Surface energy and work function of films that contain silicon

The values in the table are computed ones: the surface energy and work function of 9 films that contain silicon, from PBE runs in GPAW 26.7.0.

| crystal | crystal structure | film | surface energy (J/m²) | work function (eV) |
|---|---|---|---|---|
| NiSi2(110) | fluorite | 7.7 Å | 1.1 | 4.60 |
| PdSi(010) | Pnma | 5.2 Å | 1.2 | 4.56 |
| TaSi2(0001) | P6_222 | 8.8 Å | 2.3 | 4.20 |
| Si6Ge2SnC3(010) | Cm | 16.2 Å | 1.2 | 4.75 |
| CoIrSi2(001) | P2_1 | 13.9 Å | 1.5 | 4.60 |
| TaSiC2(11-20) | P3m1 | 4.8 Å | 1.9 | 4.23 |
| ZrTiSi4(010) | Amm2 | 5.4 Å | 2.0 | 4.38 |
| Pt2SiGe(010) | Pmc2_1 | 6.1 Å | 1.6 | 4.73 |
| RhSi(010) | P2_1/c | 9.2 Å | 1.7 | 4.54 |

If you compare two crystals from the table, the one with the larger work function usually has the lower surface energy. An example that breaks the trend is Pt2SiGe(010), which has a larger work function than PdSi(010) (4.73 eV and 4.56 eV) but a surface energy that is higher (1.6 J/m² and 1.2 J/m²). For PdSi(010) the work function is 4.56 eV, for RhSi(010) it is 4.54 eV, almost the same. Their surface energy, on the other hand, is 1.2 J/m² and 1.7 J/m².